Below are the work function and maximum atomic spin moment of 10 films that contain iron, obtained from PBEsol calculations in VASP.

```
crystal          crystal structure                     film  work function (eV)  max. spin moment of an atom (μB)
MnFeNiPt(11-20)                R3m                    6.7 Å               4.479                             3.894
In2Fe3Rh5(110)                   –  10 Å, In at the surface               4.419                             3.161
Fe3CoNiPd(010)                Amm2                    3.6 Å               4.697                             2.936
FeNi(100)                     Pmmn                    7.5 Å               4.276                             2.917
Fe6PdPt(111)                     –   8 Å, Pd at the surface               4.874                             2.797
Fe5Co3Ru2(110)                   –  10 Å, Ru at the surface               5.136                             2.751
Fe2Co(010)                    Fmmm                    7.9 Å               4.986                             2.674
FeCoPt(0001)                     –  12 Å, Pt at the surface               5.170                             2.621
CrFe2(10-10)                     –  10 Å, Fe at the surface               4.524                             2.311
FeB(110)                  I4_1/amd                    6.2 Å               5.266                             1.683
```

The smallest maximum atomic spin moment, 1.683 μB, belongs to FeB(110), and the largest, 3.894 μB, to MnFeNiPt(11-20). Crystals with a larger maximum atomic spin moment tend to have a smaller work function. The trend does not hold for Fe5Co3Ru2(110) relative to CrFe2(10-10). The maximum atomic spin moment is larger for Fe5Co3Ru2(110) (2.751 μB) than for CrFe2(10-10) (2.311 μB), while the work function is larger for Fe5Co3Ru2(110) (5.136 eV) than for CrFe2(10-10) (4.524 eV).